# Crystals of space group P3m1 that contain tellurium: calculated lattice parameter a and lattice thermal conductivity at 300 K

We calculated the lattice parameter a and lattice thermal conductivity at 300 K of 15 crystals of space group P3m1 that contain tellurium with PBEsol in the unnamed code, and the table collects the results. The mean atomic mass needs no calculation beyond the formula itself.

```
crystal      a (Å)  lattice thermal conductivity at 300 K (W/(m K))  mean atomic mass (u)
Zn2Cd2Te3Se  4.347                                              2.4                 102.2
ZnCd3Te2Se2  4.363                                              4.7                 102.0
Zn3Te2S      4.133                                              7.7                  80.6
MgCd2Te3     4.581                                              4.8                 105.3
Cd3HgTe2Se2  4.452                                              1.6                 118.9
MgZn3Te4     4.337                                              9.5                  91.4
HgZnTe2      4.431                                              2.1                 130.3
Hg4Te2SeS    4.427                                              0.5                 146.1
MgCd3Te2Se2  4.433                                              3.9                  96.8
MgHg2Te3     4.599                                              1.7                 134.7
ZnCd2Te3     4.483                                              4.6                 112.2
ZnCd5Te4Se2  4.435                                              3.6                 108.0
Cd3TeS2      4.265                                              4.3                  88.2
HgCdTe2      4.592                                              1.9                 142.1
Cd3HgTe4     4.588                                              2.3                 131.0
```

Of all entries, MgZn3Te4 has the highest lattice thermal conductivity at 300 K (9.5 W/(m K)) and Hg4Te2SeS has the lowest (0.5 W/(m K)). A higher lattice thermal conductivity at 300 K tends to go with a lower mean atomic mass in this table. MgCd2Te3 and MgCd3Te2Se2 go against this tendency: MgCd2Te3 has the higher lattice thermal conductivity at 300 K (4.8 W/(m K) against 3.9 W/(m K)), yet its mean atomic mass, 105.3 u, is higher than that of MgCd3Te2Se2, 96.8 u. Averaged over the 6 crystals that contain mercury, the lattice thermal conductivity at 300 K is 1.7 W/(m K). For the remaining crystals the mean is 5.1 W/(m K).